## Crystals that contain tin: volume per atom, Poisson's ratio and Young's modulus

The following table collects the calculated volume per atom, Poisson's ratio and Young's modulus of 11 crystals that contain tin. The calculations were carried out in MACE at the MACE-MPA-0 level.

```
crystal	structure	volume per atom (Å³)	Poisson's ratio	Young's modulus (GPa)
Ba2TaSnO6	Fm-3m	15.38	0.222	151.7
Rb2SnBr6	Fm-3m	37.44	0.263	12.7
Y4HfTi2SnO14	C2/m	12.61	0.279	252.2
SnSiO4	P2_12_12	9.99	0.280	302.6
CsSnBr3	cubic perovskite	40.76	0.287	24.0
Ge2Sn2Te3Se	Cm	29.68	0.291	33.0
SnPbBiSbCl2O4	Amm2	19.91	0.313	40.3
LaSn2Pb	P4/mmm	28.69	0.316	58.5
Si5Ge2SnC4	R3	14.64	0.326	131.3
AlInSn2O6	R3	12.76	0.348	127.0
Cu2SnBi	P-6m2	20.61	0.354	56.7
```

Of all crystals listed, Cu2SnBi has the highest Poisson's ratio (0.354) and Ba2TaSnO6 the lowest (0.222). For the crystals in the table, the Young's modulus does not follow the Poisson's ratio in any evident way.